# Ionisation energy, electron affinity and band gap computed for films that contain indium

The table listed the ionisation energy, electron affinity and band gap of 11 films that contain indium, calculated with HSE06@PBE in GPAW. Before these calculations, all structures had been relaxed using r2SCAN.

```
crystal        crystal structure    film  ionisation energy (eV)  electron affinity (eV)  band gap (eV)
InTlS2(100)               I4/mcm   7.7 Å                    6.60                   4.608            2.0
InAlN2(010)                   Cm   6.6 Å                    6.11                   3.935            2.2
Ga4InP5(010)                  Cm   3.9 Å                    6.00                   3.430            2.6
AlGaInP3(010)                 Cm   5.9 Å                    5.93                   4.620            1.3
In4AsP3(010)                  Cm   4.2 Å                    5.92                   3.304            2.6
GaIn3P4(010)                  Cm   8.1 Å                    5.79                   3.544            2.2
AlIn2P3(010)                  Cc  10.5 Å                    5.73                   3.552            2.2
AgInTe2(110)               I-42d   9.1 Å                    5.66                   3.887            1.8
GaIn2P3(010)                Imm2  12.1 Å                    5.46                   3.666            1.8
KInS2(11-20)                R-3m   5.8 Å                    5.30                   2.607            2.7
AlIn2As3(100)              I-4m2  10.5 Å                    5.29                   3.886            1.4
```

The crystals with the larger band gap generally had the smaller electron affinity. An exception was InTlS2(100): its band gap of 2.0 eV was larger than the 1.4 eV of AlIn2As3(100), yet its electron affinity, 4.608 eV, was larger than that of AlIn2As3(100), 3.886 eV. Taken separately, the 4 crystals that contain aluminium averaged 1.8 eV in band gap, while the others averaged 2.2 eV. KInS2(11-20) showed the largest band gap in the table (2.7 eV), while the smallest band gap, 1.3 eV, was found for AlGaInP3(010).